Listed are 10 crystals that contain silicon. For each, volume per atom, density and band gap were calculated with r2SCAN+rVV10, using the unnamed code.

| crystal | structure | volume per atom (Å³) | density (g/cm³) | band gap (eV) |
|---|---|---|---|---|
| SiO2 | rutile | 7.75 | 4.29 | 6.57 |
| CaSiH6 | R-3 | 8.42 | 1.83 | 2.21 |
| SiO2 | CdI2 type | 9.35 | 3.56 | 7.21 |
| SrSiH6 | R-3m | 9.61 | 2.63 | 2.44 |
| SiC | zinc blende | 10.30 | 3.23 | 1.68 |
| MoSi2 | I4/mmm | 13.30 | 6.33 | 0.00 |
| WSi2 | I4/mmm | 13.35 | 9.95 | 0.00 |
| SiO2 | R32 | 15.78 | 2.11 | 6.21 |
| Ta2Si | I4/mcm | 15.91 | 13.57 | 0.00 |
| SiS2 | 2H-MoS2 type | 18.23 | 2.80 | 0.00 |

Among the crystals listed, volume per atom is largest for SiS2 and smallest for SiO2 (rutile), with 18.23 Å³ and 7.75 Å³ respectively. Crystals with a larger band gap tend to have a smaller volume per atom. One exception: band gap is 6.21 eV for SiO2 (R32) and 1.68 eV for SiC, while volume per atom is 15.78 Å³ for SiO2 (R32) and 10.30 Å³ for SiC, so the volume per atom of SiO2 (R32) is larger despite its larger band gap.